### The net spin moment per atom and band gap of crystals that contain chlorine

I used CP2K with LDA to calculate the net spin moment per atom and band gap for 9 crystals that contain chlorine. The table gives the values I obtained. Before these calculations, I had relaxed the crystal structures with r2SCAN.

| crystal | structure | net moment per atom (μB) | band gap (eV) |
|---|---|---|---|
| RbFeCl3 | P6_3/mmc | 0.80 | 0.00 |
| Ca2FeClO3 | P4/nmm | 0.62 | 0.00 |
| MnH4Cl2O2 | C2/m | 0.56 | 1.88 |
| MnH4BrClO2 | Cm | 0.56 | 1.92 |
| RbNiCl3 | P6_3/mmc | 0.40 | 0.79 |
| CsNiCl3 | P6_3/mmc | 0.40 | 0.84 |
| CsRbNi2Cl6 | P-6m2 | 0.40 | 0.82 |
| Na3CrCl6 | P-31c | 0.30 | 1.66 |
| Rb2CuBr2Cl2 | Cmce | 0.14 | 0.35 |

As far as this table shows, the band gap does not follow the net spin moment per atom in any obvious way. The 3 crystals that contain oxygen have a mean net spin moment per atom of 0.58 μB, while the others have a mean of 0.41 μB.

With LDA, calculated band gaps tend to be smaller than measured ones.